## Calculated effective electron mass, volume per atom and band gap of crystals of four elements

The table lists the effective electron mass, volume per atom and band gap of 16 crystals of four elements. All values were calculated with revPBE in GPAW 26.7.0.

\begin{tabular}{lrrr}
\hline
crystal & electron mass (mₑ) & volume per atom (Å³) & band gap (eV) \\
\hline
Pb4TeSe2S (I4/mmm) & 0.141 & 31.45 & 0.356 \\
Al3GaSbAs3 (R3m) & 0.075 & 25.66 & 0.609 \\
MgPb2SeS2 (Immm) & 0.242 & 25.54 & 0.654 \\
ZnCdSeS (Pmm2) & 0.108 & 25.30 & 0.945 \\
MgPbSeS (R3m) & 0.297 & 24.39 & 0.941 \\
ZnIn4HgS8 (F-43m) & 0.082 & 23.62 & 0.690 \\
AlGaInP3 (Imm2) & 0.121 & 23.11 & 1.339 \\
K2NaYF6 (Fm-3m) & 0.586 & 18.56 & 6.376 \\
Sr2TiPbO6 (Fm-3m) & 0.378 & 14.10 & 1.642 \\
ScAl2GaN4 (P3m1) & 0.269 & 12.19 & 2.924 \\
LaAl2BiO6 (R32) & 0.343 & 11.39 & 2.616 \\
LaYAl2O6 (R32) & 1.444 & 11.05 & 4.613 \\
LaLuAl2O6 (R32) & 1.985 & 11.00 & 4.856 \\
Li2TaSbO6 (R3) & 0.667 & 10.99 & 2.972 \\
Al2GaInO6 (R3) & 0.276 & 10.35 & 2.872 \\
Li2TaPO6 (R3) & 1.100 & 9.36 & 3.463 \\
\hline
\end{tabular}

As a rule, a larger effective electron mass comes with a larger band gap here, with some exceptions. Pb4TeSe2S and ZnIn4HgS8 go against this. Pb4TeSe2S has the larger effective electron mass (0.141 mₑ against 0.082 mₑ), yet its band gap is smaller (0.356 eV against 0.690 eV). MgPb2SeS2 and ZnCdSeS are another exception. MgPb2SeS2 has the larger effective electron mass (0.242 mₑ against 0.108 mₑ), yet its band gap is smaller than that of ZnCdSeS: 0.654 eV against 0.945 eV. The range of effective electron mass runs from 0.075 mₑ for Al3GaSbAs3 up to 1.985 mₑ for LaLuAl2O6. The mean effective electron mass is 1.257 mₑ among the 3 crystals that contain lanthanum and 0.334 mₑ among the others. Keep in mind that some of these crystals have only been described on paper. The calculations do not tell us whether all of them can be made.